Computed ionisation energy, band gap and electron affinity for a set of sheets that contain selenium

The table lists the ionisation energy, band gap and electron affinity of 11 sheets that contain selenium, which I calculated with PBE in VASP.

```
crystal       ionisation energy (eV)  band gap (eV)  electron affinity (eV)
Y2Se3                          6.655           2.09                   4.565
Zr3SeS5                        6.173           0.94                   5.230
In8Se5S3                       6.044           1.53                   4.510
ZrSn3Se8                       6.043           0.24                   5.800
Be2SnSe6O                      5.937           1.43                   4.510
Ga3In3Te2Se4                   5.659           1.36                   4.299
Hf3TeSe2S3                     5.654           0.74                   4.917
Sc4Se3O3                       5.481           0.82                   4.663
Zr4TeSe3S4                     5.462           0.40                   5.058
ZrHf2TeSe2S3                   5.168           0.19                   4.975
AlInCdSe4                      4.971           0.41                   4.561
```

The highest ionisation energy I found is that of Y2Se3 (6.655 eV). The lowest ionisation energy is that of AlInCdSe4 (4.971 eV). The ionisation energy and the band gap tend to go together: a higher ionisation energy mostly comes with a larger band gap.

An exception to this tendency: ZrSn3Se8 has an ionisation energy of 6.043 eV, above the 5.481 eV of Sc4Se3O3, but its band gap (0.24 eV) is smaller than that of Sc4Se3O3 (0.82 eV). I find a further exception in Be2SnSe6O and Zr3SeS5. For Be2SnSe6O I get an ionisation energy of 5.937 eV and a band gap of 1.43 eV, whereas Zr3SeS5, with the higher ionisation energy of 6.173 eV, has a band gap of 0.94 eV, which is smaller.